**Computed density and volume per atom for crystals of space group I4/mcm**

For 15 crystals of space group I4/mcm, we calculated the density and volume per atom with WC, using SIESTA. The results are collected in the table below. The mean atomic mass is not produced by the calculations but is fixed by the formula.

```
crystal,density (g/cm³),mean atomic mass (u),volume per atom (Å³)
SrTiO3,5.14,37,11.845
KCuH3,3.15,21,11.137
CoGe2,8.18,68,13.809
Cd2Pd,9.67,110,18.970
InAgS2,5.89,72,20.211
CsInS2,4.41,78,29.361
ScAlO3,4.24,24,9.385
SrHfO3,7.71,63,13.537
PdGe2,8.26,84,16.860
AlPt3,17.27,153,14.713
KInS2,3.63,55,24.942
SrS2,3.60,51,23.319
CaTiO3,4.06,27,11.129
RbInS2,4.09,66,26.869
InTlS2,6.34,96,25.095
```

The mean atomic mass and the density largely go together in this set: a higher mean atomic mass usually comes with a higher density. One departure concerns CsInS2 and SrHfO3. With 78 u, CsInS2 has a higher mean atomic mass than SrHfO3 with 63 u, but its density is lower: 4.41 g/cm³ compared with 7.71 g/cm³. Comparing CsInS2 with SrHfO3, the first has heavier atoms but still the lower density. This follows from the room its atoms occupy, 29.361 Å³ per atom rather than 13.537 Å³.